## Results for films that contain indium, band gap and surface energy

With PBE in Quantum ESPRESSO, the band gap and surface energy were calculated for 10 films that contain indium. The results are listed in the table.

```
crystal             crystal structure   film  band gap (eV)  surface energy (J/m²)
In2Au(100)                     P4/nmm  8.9 Å            0.0                    0.5
Sc2AlInN4(010)                   C2/m  6.4 Å            0.5                    1.9
Hf4InAg(100)                     C2/m  5.8 Å            0.0                    2.7
InCuSeS(11-20)                    R3m  8.0 Å            0.4                    0.3
In2B(001)                        Pnnm  7.6 Å            0.0                    0.6
InBi(100)                      P4/nmm  7.4 Å            0.0                    0.4
GaInP2(11-20)                     R3m  6.1 Å            0.6                    0.6
La2InCu2(101)                  P4/mbm  5.3 Å            0.0                    0.9
Ga2In3As3P2(11-20)                R3m  4.2 Å            1.7                    0.4
AlInBi2(11-20)                   R-3m  4.3 Å            0.2                    0.3
```

No clear tendency links the band gap to the surface energy in these data.